We calculate the mean nearest-neighbour distance, electron affinity and minimum direct gap of 15 films that contain sulfur with PBE in GPAW and collect the values in the table below.

| crystal | crystal structure | film | mean nearest-neighbour distance (Å) | electron affinity (eV) | minimum direct gap (eV) |
|---|---|---|---|---|---|
| SrS(110) | rock salt | 8.6 Å | 2.8946 | 1.99 | 2.218 |
| Na2S(110) | antifluorite | 9.3 Å | 2.7719 | 2.29 | 2.346 |
| MgS(001) | rock salt | 12.9 Å | 2.5723 | 2.79 | 3.100 |
| Pb3SeS2(11-20) | P-3m1 | 8.6 Å | 2.7728 | 3.37 | 1.372 |
| MgZn2CdS4(11-20) | P3m1 | 4.0 Å | 2.3098 | 3.45 | 2.864 |
| BaSeS(010) | Cc | 4.9 Å | 2.5231 | 3.60 | 1.704 |
| MgCdSeS(11-20) | R3m | 4.2 Å | 2.4447 | 3.65 | 2.594 |
| ZnS(10-10) | wurtzite | 6.7 Å | 2.2720 | 3.68 | 2.341 |
| CdS(110) | zinc blende | 4.2 Å | 2.4731 | 3.92 | 2.074 |
| ZnCd2SeS2(11-20) | P3m1 | 8.3 Å | 2.4376 | 4.22 | 1.657 |
| CdBiS2Br(100) | C2/m | 19.9 Å | 2.6278 | 4.22 | 0.774 |
| InCuSeS(11-20) | R3m | 8.0 Å | 2.3734 | 4.43 | 0.372 |
| ScInS3(010) | Cm | 5.7 Å | 2.4402 | 4.59 | 1.269 |
| SnS2(001) | Fd-3m | 7.9 Å | 2.5372 | 5.03 | 0.975 |
| GaInS3(11-20) | R3c | 9.7 Å | 2.3530 | 5.48 | 1.003 |

Of all entries, MgS(001) reaches the largest minimum direct gap (3.100 eV), while InCuSeS(11-20) stays at the smallest (0.372 eV). Crystals with a larger minimum direct gap mostly have a smaller electron affinity. Compare MgZn2CdS4(11-20) with SrS(110): MgZn2CdS4(11-20) has the larger minimum direct gap (2.864 eV versus 2.218 eV) but the larger electron affinity (3.45 eV versus 1.99 eV). ZnS(10-10) and Pb3SeS2(11-20) also break the tendency: ZnS(10-10) has the larger minimum direct gap (2.341 eV against 1.372 eV), yet its electron affinity is larger than that of Pb3SeS2(11-20) (3.68 eV against 3.37 eV).